Below are the band gap, ionisation energy and electron affinity of 8 films that contain gallium, all calculated with PBE0@PBE in GPAW 26.7.0. Relaxation of the structures was done earlier, with PBEsol.

```
crystal           crystal structure    film  band gap (eV)  ionisation energy (eV)  electron affinity (eV)
GaInS3(11-20)                   R3c   6.4 Å          2.785                     7.2                     4.5
Al2GaP3(11-20)                 P3m1   7.7 Å          2.643                     6.4                     3.8
GaP(110)                zinc blende  17.3 Å          2.354                     6.1                     3.7
GaAl3N4(100)                 Pmn2_1   4.7 Å          3.798                     6.7                     2.9
Al3GaP4(010)                     Cm   7.7 Å          3.248                     6.6                     3.4
Ga2O3(0001)                    R-3c   6.7 Å          5.689                     8.9                     3.2
GaAlN2(11-20)                   R3m   4.7 Å          3.343                     6.7                     3.3
Al2GaAs2P(11-20)               P3m1   4.0 Å          3.294                     6.4                     3.1
```

Looking at band gap, Ga2O3(0001) comes out highest at 5.689 eV and GaP(110) lowest at 2.354 eV. Crystals with a larger electron affinity mostly have a smaller band gap, though not in every case. Compare GaInS3(11-20) with GaP(110). The electron affinity of GaInS3(11-20) is larger (4.5 eV against 3.7 eV), and still its band gap of 2.785 eV is larger than that of GaP(110), which is 2.354 eV.